# Fermi velocity and density of states near the Fermi level of crystals of space group R3m

Calculations with PBE in FLEUR gave the Fermi velocity and density of states near the Fermi level of the 11 crystals of space group R3m listed here. These calculations started from structures that had already been relaxed with r2SCAN. Mean atomic masses were taken from the formulas and did not come from the calculations.

| crystal | mean Fermi velocity (×10⁵ m/s) | DOS within 0.2 eV of the Fermi level (states/eV per atom) | mean atomic mass (u) |
|---|---|---|---|
| AuBiTeSe | 7.016 | 0.31 | 153 |
| InAuTeSe | 6.467 | 0.56 | 130 |
| TaGe2Sb | 3.602 | 0.57 | 112 |
| NbGe2Sb | 3.304 | 0.61 | 90 |
| VGe2Sb | 2.337 | 0.80 | 79 |
| TiWCN | 6.177 | 0.33 | 64 |
| NbVSiN | 2.964 | 0.95 | 46 |
| TiRuCN | 2.589 | 0.63 | 44 |
| TiMoCN | 5.220 | 0.39 | 42 |
| NaMoSO | 4.467 | 0.41 | 42 |
| TiVCN | 4.266 | 0.43 | 31 |

A higher Fermi velocity generally went together with a lower density of states near the Fermi level. InAuTeSe and TiMoCN did not follow this tendency. InAuTeSe had the higher Fermi velocity of the two (6.467 ×10⁵ m/s against 5.220 ×10⁵ m/s), but its density of states near the Fermi level of 0.56 states/eV per atom was higher than the 0.39 states/eV per atom of TiMoCN.